Table of band gap and lattice parameter a for crystals of space group P-3m1

Listed below are 6 crystals of space group P-3m1 with their band gap and lattice parameter a, as obtained from revPBE+D3(BJ) calculations in VASP. The mean atomic mass listed in the table follows from the formula of each crystal rather than from the computed results.

| crystal | mean atomic mass (u) | band gap (eV) | a (Å) |
|---|---|---|---|
| In2BSb3 | 101.0 | 0.000 | 3.37 |
| In2AuSb3 | 132.0 | 0.000 | 4.20 |
| Ga2TeSe | 86.5 | 0.391 | 3.91 |
| SrCd2F6 | 47.4 | 3.687 | 3.98 |
| SrMg2F6 | 27.8 | 6.131 | 3.82 |
| SrCa2F6 | 31.3 | 7.152 | 3.99 |

Of the crystals listed, 3 contain fluorine. Their mean band gap is 5.657 eV, against 0.130 eV for the remaining entries. For most crystals in the table, a larger band gap is accompanied by a lower mean atomic mass. One deviation is found for SrCa2F6 and SrMg2F6. The band gap is 7.152 eV for SrCa2F6 and 6.131 eV for SrMg2F6, while the mean atomic mass is 31.3 u and 27.8 u, so the mean atomic mass of SrCa2F6 is higher despite its larger band gap. Band gaps obtained with revPBE+D3(BJ) are, as a rule, smaller than measured band gaps.